### Crystals of space group P-43m compared by Poisson's ratio and longitudinal speed of sound

The following table collects calculated Poisson's ratio and longitudinal speed of sound for 16 crystals of space group P-43m. We obtain them with PBEsol in VASP.

| crystal | Poisson's ratio | longitudinal speed of sound (km/s) |
|---|---|---|
| GaB3P4 | 0.1819 | 9.1 |
| Li4AlGa3C4 | 0.1278 | 8.3 |
| V4Co4SiGe3 | 0.2865 | 6.8 |
| Nb4Fe4SbAs3 | 0.2898 | 6.3 |
| Nb4Fe4Sb3As | 0.2933 | 6.0 |
| CaMg7Ge4 | 0.2002 | 5.7 |
| Nb4FeRu3Sb4 | 0.3232 | 5.6 |
| Li4Mg3ZnAs4 | 0.2007 | 5.5 |
| Mg3CdS4 | 0.3615 | 5.4 |
| Nb4Co4Sn3Pb | 0.2967 | 5.4 |
| Mg4Se3S | 0.3586 | 4.9 |
| Mg3BeSe4 | 0.3355 | 4.8 |
| Y3ScNi4Bi4 | 0.2470 | 4.3 |
| Mg4Te3Se | 0.3569 | 3.9 |
| CuAg3I4 | 0.3993 | 2.9 |
| Na3TaS4 | 0.3079 | 2.7 |

As a rule, the Poisson's ratio is lower where the longitudinal speed of sound is higher. The tendency does not hold for Nb4FeRu3Sb4 and Y3ScNi4Bi4. Although Nb4FeRu3Sb4 has a higher longitudinal speed of sound (5.6 km/s against 4.3 km/s), its Poisson's ratio is higher than that of Y3ScNi4Bi4 (0.3232 against 0.2470).